Table: distance to the site's neighbours, change in volume per atom and maximum atomic spin moment for point defects in crystals that contain lithium

Here we have 8 point defects in crystals that contain lithium. For each one the table gives the distance to the site's neighbours, change in volume per atom and maximum atomic spin moment. These are calculated values, from PBEsol runs in the unnamed code.

| crystal | crystal structure | defect | mean distance to neighbours (Å) | change in volume (%) | max. spin moment of an atom (μB) |
|---|---|---|---|---|---|
| LiSiBO4 | I-4 | Zn-doped, cell of 35 atoms | 1.867 | 5.741 | 0.13 |
| Li2AlGaO4 | C222_1 | 25% Ti | 1.885 | 2.197 | 0.44 |
| LiNbO3 | R3c | Ru-doped, cell of 40 atoms | 1.952 | −0.982 | 1.52 |
| Li2MnN2 | P-3m1 | C-doped, cell of 45 atoms | 1.987 | 0.513 | 2.46 |
| LiInTe2 | I-42d | Ni-doped, cell of 32 atoms | 2.507 | −1.985 | 0.65 |
| Li2In2SeS3 | C2 | 16.7% P | 2.538 | 0.862 | 0.40 |
| LiMnAs | P4/nmm | Cu-doped, cell of 24 atoms | 2.741 | −1.703 | 3.34 |
| LiCl | Immm | Cd-doped, +1.5% biaxial strain in the (110) plane, cell of 54 atoms | 2.779 | 1.544 | 0.31 |

The change in volume per atom and the maximum atomic spin moment tend to move in opposite directions in this table. A crystal with a larger change in volume per atom will most often have a smaller maximum atomic spin moment. A few may break the pattern. Not every pair follows the trend. For C-doped Li2MnN2 the change in volume per atom is 0.513 % and the maximum atomic spin moment is 2.46 μB. For Ni-doped LiInTe2 they are −1.985 % and 0.65 μB. So C-doped Li2MnN2 has the larger change in volume per atom, but its maximum atomic spin moment is larger. Compare two groups. Group one: the 3 crystals that contain oxygen, with a mean change in volume per atom of 2.319 %. Group two: the rest, with −0.154 %. Which crystal has the largest change in volume per atom? It is Zn-doped LiSiBO4, at 5.741 %. The smallest belongs to Ni-doped LiInTe2, at −1.985 %.